Using PBEsol in SIESTA 5.4.2, we computed the density and minimum direct gap of 7 crystals of four elements. The table summarizes these results.

\begin{tabular}{lrrr}
\hline
crystal & structure & density (g/cm³) & minimum direct gap (eV) \\
\hline
Na6SbAsO8 & P23 & 3.259 & 2.493 \\
ScAlCO & P6\_3mc & 3.594 & 2.324 \\
Mg4CdTe4S & Imm2 & 3.924 & 1.662 \\
AlIn2SbP2 & Imm2 & 4.534 & 0.326 \\
AlGaInSb3 & Pmm2 & 5.116 & 0.166 \\
SrTiCu2Se4 & Ama2 & 5.141 & 1.042 \\
MgZnHg2Te4 & Pmm2 & 6.223 & 0.472 \\
\hline
\end{tabular}

The density reaches its maximum of 6.223 g/cm³ for MgZnHg2Te4. Its minimum, 3.259 g/cm³, belongs to Na6SbAsO8. A higher density usually goes with a smaller minimum direct gap in this set. The trend does not hold for SrTiCu2Se4 and AlIn2SbP2. SrTiCu2Se4 has a density of 5.141 g/cm³, which is higher than the 4.534 g/cm³ of AlIn2SbP2. Its minimum direct gap of 1.042 eV is still larger than the 0.326 eV of AlIn2SbP2. The comparison of MgZnHg2Te4 with AlGaInSb3 gives another counterexample. For MgZnHg2Te4, the density is 6.223 g/cm³, and for AlGaInSb3, it is 5.116 g/cm³. Despite the higher density, MgZnHg2Te4 has a minimum direct gap of 0.472 eV, which is larger than the 0.166 eV of AlGaInSb3.